# Crystals that contain selenium and their Debye temperature and elastic constant C33

For 8 crystals that contain selenium, the table gives the Debye temperature and elastic constant C33. These values come from calculations with r2SCAN, carried out in the unnamed plane-wave code. The mean atomic mass comes straight from the formula and is not an outcome of the calculations.

```
crystal             mean atomic mass (u)  elastic Debye temperature (K)  C33 (GPa)
ZrSe (NiAs type)                   85.10                         388.39     247.20
Nb3Se4 (P6_3/m)                    84.94                         316.55     170.04
Mg2Zn2SeS3 (P3m1)                  44.32                         329.31     114.86
Al4GeSb2Se (I-42m)                 62.88                         323.79      90.24
MgCd5Se3S3 (P3m1)                  76.62                         208.64      88.40
Hg3TeSeS (P3m1)                   140.07                         143.03      77.78
Cd4TeSe3 (P3m1)                   101.77                         173.37      77.51
Hg4TeSe3 (P3m1)                   145.86                         136.91      77.39
```

As a rule, though not a strict one, the crystals with a higher elastic constant C33 are also those with a higher Debye temperature. Nb3Se4 does not fit this tendency: its elastic constant C33 is higher than that of Mg2Zn2SeS3 (170.04 GPa against 114.86 GPa), yet its Debye temperature is lower (316.55 K against 329.31 K).